Computed minimum direct gaps of selected crystals of three elements

The calculations used HSE06 as implemented in VASP 6.6.1. They were carried out for 8 crystals of three elements. The table gives the resulting minimum direct gaps. The geometries come from a prior relaxation with PBEsol. Mean atomic masses come from the formulas alone. No calculation was needed for them.

| crystal | structure | minimum direct gap (eV) | mean atomic mass (u) |
|---|---|---|---|
| YNbO4 | P2/c | 5.3 | 41 |
| LaNbO4 | Pmc2_1 | 4.3 | 49 |
| CsPbBr3 | Pnma | 3.8 | 116 |
| Ti2N2O | Cmc2_1 | 3.4 | 28 |
| CsPbI3 | Pnma | 3.2 | 144 |
| PbSb2O6 | R3 | 2.6 | 61 |
| ScB2N3 | P3m1 | 2.5 | 18 |
| Y7GaN8 | P-6m2 | 2.1 | 50 |

The mean atomic mass and the minimum direct gap show no clear relation in this table. The minimum direct gap ranges from 2.1 eV for Y7GaN8 to 5.3 eV for YNbO4.